### Table of mean nearest-neighbour distance, density and formation energy for crystals of the CsCl type

For 7 crystals of the CsCl type we calculated the mean nearest-neighbour distance, density and formation energy with SevenNet-l3i5, using SevenNet, and the results are collected in the following table.

<table>
<tr><th>crystal</th><th>mean nearest-neighbour distance (Å)</th><th>density (g/cm³)</th><th>formation energy (eV/atom)</th></tr>
<tr><td>CsI</td><td>4.05</td><td>4.2</td><td>-1.626</td></tr>
<tr><td>RbI</td><td>3.88</td><td>3.9</td><td>-1.564</td></tr>
<tr><td>KI</td><td>3.76</td><td>3.4</td><td>-1.539</td></tr>
<tr><td>ReW</td><td>2.72</td><td>19.8</td><td>0.038</td></tr>
<tr><td>AlPt</td><td>2.68</td><td>12.5</td><td>-0.953</td></tr>
<tr><td>NiPd</td><td>2.59</td><td>10.2</td><td>0.067</td></tr>
<tr><td>LiPt</td><td>2.54</td><td>13.2</td><td>-0.542</td></tr>
</table>

As a rule of thumb for this table, the mean nearest-neighbour distance is smaller in crystals whose formation energy is higher. ReW and AlPt go against this. Although ReW has the higher formation energy of the two, 0.038 eV/atom against -0.953 eV/atom, its mean nearest-neighbour distance is larger, 2.72 Å against 2.68 Å.

The series KI 3.76 Å, RbI 3.88 Å, CsI 4.05 Å swaps one element for the next one down its group, and each step raises the mean nearest-neighbour distance. Of the crystals in the table, CsI has the largest mean nearest-neighbour distance, at 4.05 Å, and LiPt has the smallest mean nearest-neighbour distance, at 2.54 Å.